### Crystals of space group I-4: lattice parameter a and minimum direct gap

Listed here are 9 crystals of space group I-4 with their lattice parameter a and minimum direct gap. The values come from calculations with optB88-vdW, run in VASP 6.6.1. The mean atomic mass is not a calculated result. It follows from the chemical formula.

```
crystal     mean atomic mass (u)   a (Å)  minimum direct gap (eV)
GeCO4                      24.77  4.4703                    4.691
SiGeO4                     27.45  4.9116                    4.569
Li2BeSnS4                  33.73  5.5622                    2.364
Na2BeSnS4                  37.74  6.3275                    2.197
Al4SeC2S                   30.37  5.1278                    1.592
Ga4SeC2S                   51.74  5.2012                    1.474
BeAg2SnS4                  58.96  5.7479                    0.847
AlInCu2Te4                 97.41  6.1858                    0.406
In4SeC2S                   74.29  5.6861                    0.299
```

In this set the lattice parameter a is largest for Na2BeSnS4 (6.3275 Å) and smallest for GeCO4 (4.4703 Å). Crystals with a larger lattice parameter a tend to have a higher mean atomic mass as well. Against the trend, Na2BeSnS4 combines a larger lattice parameter a than In4SeC2S (6.3275 Å versus 5.6861 Å) with a lower mean atomic mass (37.74 u versus 74.29 u). A mean lattice parameter a of 5.1213 Å holds for the 4 crystals that contain carbon. For the remaining crystals it is 5.7470 Å. With each step down the group, the lattice parameter a increases: Al4SeC2S 5.1278 Å, Ga4SeC2S 5.2012 Å, In4SeC2S 5.6861 Å.